For 9 crystals of the Cu3Au type, the density of states near the Fermi level and degree of spin polarisation near the Fermi level were calculated with LAK. The program used was VASP. The table below shows the results. Only the mean atomic mass does not come from the calculations. It is computed from the formula.

```
crystal  DOS within 0.2 eV of the Fermi level (states/eV per atom)  mean atomic mass (u)  degree of spin polarisation (%)
Mn3Pt                                                         0.70                 89.97                            68.25
FeCo3                                                         0.54                 58.16                            61.59
FePd3                                                         0.52                 93.78                            52.71
Ni3Pt                                                         1.13                 92.79                            76.06
GaNi3                                                         0.46                 61.45                            43.28
CoNi3                                                         1.43                 58.75                            85.00
FePt3                                                         0.51                160.27                            35.45
Mn3Si                                                         1.01                 48.22                            54.94
AlNi3                                                         0.44                 50.77                            44.60
```

In general, the degree of spin polarisation near the Fermi level is higher where the density of states near the Fermi level is higher, although there are exceptions. Compare FePt3 and AlNi3. FePt3 has the higher density of states near the Fermi level, 0.51 states/eV per atom against 0.44 states/eV per atom. Its degree of spin polarisation near the Fermi level, however, is lower: 35.45 % against 44.60 %.